### A table of transverse speed of sound, Fermi velocity and maximum zone-centre phonon frequency without LO shift for crystals that contain zirconium

We worked through 6 crystals that contain zirconium in SIESTA, computing the transverse speed of sound, Fermi velocity and maximum zone-centre phonon frequency without LO shift of each with PBE, and the results went into the table below.

| crystal | structure | transverse speed of sound (km/s) | mean Fermi velocity (×10⁵ m/s) | max. phonon at Γ, no LO shift (cm⁻¹) |
|---|---|---|---|---|
| LaZrHf2 | Pmm2 | 1.795 | 2.477 | 149.83 |
| LuZrHf2 | Pmm2 | 2.224 | 2.828 | 154.52 |
| ZrIr3 | Cu3Au type | 2.938 | 5.011 | 206.47 |
| ZrCrMo2 | P2/m | 2.693 | 4.465 | 252.51 |
| ZrC | rock salt | 4.978 | 5.639 | 424.62 |
| ZrN | rock salt | 4.550 | 10.240 | 477.89 |

- Looking down the transverse speed of sound column, ZrC came out on top with 4.978 km/s, while LaZrHf2 was at the other end with 1.795 km/s.
- There was a rough trend: a higher transverse speed of sound tended to come with a higher Fermi velocity.
- Take ZrC and ZrN. ZrC had a higher transverse speed of sound (4.978 km/s vs. 4.550 km/s) but a lower Fermi velocity (5.639 ×10⁵ m/s vs. 10.240 ×10⁵ m/s), which went against the trend.